Formation energy, density of states near the Fermi level and lattice parameter a in crystals of space group P4mm that contain nitrogen

Calculations with PBEsol in the unnamed code gave the formation energy, density of states near the Fermi level and lattice parameter a of 10 crystals of space group P4mm that contain nitrogen. The table shows the results. The formula alone gives the mean atomic mass. No calculation is needed for it.

| crystal | formation energy (eV/atom) | mean atomic mass (u) | DOS within 0.2 eV of the Fermi level (states/eV per atom) | a (Å) |
|---|---|---|---|---|
| HfTiCN | -1.42 | 63.09 | 0.253 | 3.1270 |
| ZrTiNb2N4 | -1.52 | 47.62 | 0.422 | 3.1055 |
| ZrTi2TaN4 | -1.68 | 52.99 | 0.397 | 3.0789 |
| TiTaNb2N4 | -1.34 | 58.83 | 0.444 | 3.0516 |
| Ti2TaWN2 | -0.65 | 81.42 | 0.808 | 3.0450 |
| Nb2CrWN2 | -0.89 | 74.94 | 0.316 | 3.0384 |
| Nb2V2CN3 | -0.97 | 42.72 | 0.705 | 3.0300 |
| Ta2CrWN2 | -0.88 | 104.29 | 0.272 | 3.0294 |
| TiMoCN | -0.81 | 42.46 | 0.526 | 3.0207 |
| Hf2TaWN2 | -0.55 | 124.96 | 0.827 | 3.0082 |

The lattice parameter a tends to fall as the formation energy rises. When the formation energy is higher, the lattice parameter a is mostly smaller. HfTiCN and ZrTi2TaN4 break the pattern. The formation energy is -1.42 eV/atom for HfTiCN and -1.68 eV/atom for ZrTi2TaN4. The lattice parameter a is 3.1270 Å for HfTiCN and 3.0789 Å for ZrTi2TaN4, so that of HfTiCN is larger. Ti2TaWN2 and Nb2V2CN3 also break the trend. Ti2TaWN2 has the higher formation energy, -0.65 eV/atom compared with -0.97 eV/atom. But its lattice parameter a, 3.0450 Å, is larger than the 3.0300 Å of Nb2V2CN3. The lattice parameter a ranges from 3.0082 Å for Hf2TaWN2 to 3.1270 Å for HfTiCN.